Density of states near the Fermi level and maximum atomic spin moment across films that contain chromium

The table holds calculated density of states near the Fermi level and maximum atomic spin moment for 7 films that contain chromium. All runs used PBEsol in CP2K 2026.2. Before these calculations, all structures were relaxed with PBE.

<table>
<tr><th>crystal</th><th>crystal structure</th><th>film</th><th>DOS within 0.2 eV of the Fermi level (states/eV per atom)</th><th>max. spin moment of an atom (μB)</th></tr>
<tr><td>CrFeBP(100)</td><td>Pmn2_1</td><td>6.8 Å</td><td>1.4</td><td>0.000</td></tr>
<tr><td>Cr3GeSb2(10-10)</td><td>–</td><td>10 Å, Ge at the surface</td><td>0.7</td><td>3.455</td></tr>
<tr><td>Cr3Sb2P(10-10)</td><td>–</td><td>10 Å, P at the surface</td><td>0.5</td><td>3.666</td></tr>
<tr><td>MnCrTe2(11-20)</td><td>R3m</td><td>6.6 Å</td><td>0.5</td><td>4.587</td></tr>
<tr><td>Cr3Sb2As(10-10)</td><td>–</td><td>10 Å, As at the surface</td><td>0.5</td><td>3.694</td></tr>
<tr><td>CrSb(10-10)</td><td>–</td><td>10 Å, Sb at the surface</td><td>0.4</td><td>3.732</td></tr>
<tr><td>CrTe(10-10)</td><td>NiAs type</td><td>3.6 Å</td><td>0.4</td><td>4.379</td></tr>
</table>

I find the largest maximum atomic spin moment for MnCrTe2(11-20) (4.587 μB) and the smallest for CrFeBP(100) (0.000 μB). Where the density of states near the Fermi level is higher, the maximum atomic spin moment is usually smaller. MnCrTe2(11-20) and CrSb(10-10) do not fit the tendency. With 0.5 states/eV per atom against 0.4 states/eV per atom, MnCrTe2(11-20) has the higher density of states near the Fermi level, while its maximum atomic spin moment of 4.587 μB is larger than the 3.732 μB of CrSb(10-10).